**Mean nearest-neighbour distance, formation energy, maximum zone-centre phonon frequency without LO shift and minimum optical phonon frequency of crystals of space group R3c**

For 18 crystals of space group R3c, the mean nearest-neighbour distance, formation energy, maximum zone-centre phonon frequency without LO shift and minimum optical phonon frequency were calculated with MACE-MPA-0 using MACE 0.3.16, and the results are given below.

| crystal | mean nearest-neighbour distance (Å) | formation energy (eV/atom) | max. phonon at Γ, no LO shift (cm⁻¹) | min. optical phonon at Γ (cm⁻¹) |
|---|---|---|---|---|
| AlInC3N6 | 1.39 | −0.2838 | 2295.12 | 73.88 |
| MgSiO3 | 1.82 | −2.7319 | 823.07 | 260.50 |
| AlGaO3 | 1.90 | −2.5764 | 686.95 | 185.30 |
| LiTaO3 | 1.95 | −2.8780 | 894.14 | 131.98 |
| AlBiO3 | 1.98 | −2.2317 | 680.18 | 72.61 |
| GaInO3 | 2.00 | −1.8336 | 605.43 | 127.34 |
| CdSnO3 | 2.11 | −1.5574 | 664.96 | 89.24 |
| ZrCdO3 | 2.12 | −2.5507 | 701.21 | 82.50 |
| YScO3 | 2.12 | −3.6713 | 605.78 | 159.67 |
| LuYO3 | 2.20 | −3.7501 | 585.82 | 123.55 |
| LaYO3 | 2.28 | −3.6277 | 562.27 | 109.27 |
| LiNbS3 | 2.36 | −0.8831 | 415.36 | 52.10 |
| ZnSiSe3 | 2.40 | −0.2403 | 329.21 | −30.87 |
| GaInS3 | 2.41 | −0.4885 | 327.19 | 48.25 |
| AlGaSe3 | 2.52 | −0.5778 | 267.48 | 58.75 |
| CuGeSe3 | 2.53 | −0.0531 | 163.21 | 56.86 |
| AlInSe3 | 2.60 | −0.5865 | 241.75 | 54.20 |
| AlBiSe3 | 2.65 | −0.4992 | 238.87 | 39.59 |

The formation energy ranges from −3.7501 eV/atom for LuYO3 to −0.0531 eV/atom for CuGeSe3. In general, a higher minimum optical phonon frequency goes with a lower formation energy in this table, although the relation does not hold for every pair. An exception to this tendency is AlInC3N6: its minimum optical phonon frequency is higher than that of LiNbS3 (73.88 cm⁻¹ against 52.10 cm⁻¹), yet its formation energy is higher (−0.2838 eV/atom against −0.8831 eV/atom). The 3 crystals that contain yttrium have a mean formation energy of −3.6830 eV/atom, the remaining ones a mean of −1.3315 eV/atom. In the phonon table, imaginary frequencies are listed as negative values. A negative entry indicates that the structure is not stable in this form.